Below are the band gap and lattice parameter a of 7 crystals of space group P4/mbm that contain iodine. All values come from PBEsol calculations run in VASP.

```
crystal   band gap (eV)  a (Å)
NaScI2N2          0.000   8.08
KScI2N2           0.000   8.25
CsGeI3            0.304   8.26
Cs4IClF2          3.873   8.37
CsSnI3            0.281   8.53
CsPbI3            1.324   8.60
Cs2IF             3.163   8.71
```

The largest lattice parameter a in the table belongs to Cs2IF, at 8.71 Å, and the smallest to NaScI2N2, at 8.08 Å. As a rule, a larger lattice parameter a goes along with a larger band gap in this table. The trend does not hold for CsPbI3 and Cs4IClF2. Although CsPbI3 has the larger lattice parameter a (8.60 Å against 8.37 Å), its band gap is smaller: 1.324 eV against 3.873 eV. Along CsGeI3 8.26 Å, CsSnI3 8.53 Å, CsPbI3 8.60 Å, one element is replaced by the next one down its group, and the lattice parameter a goes up at each step.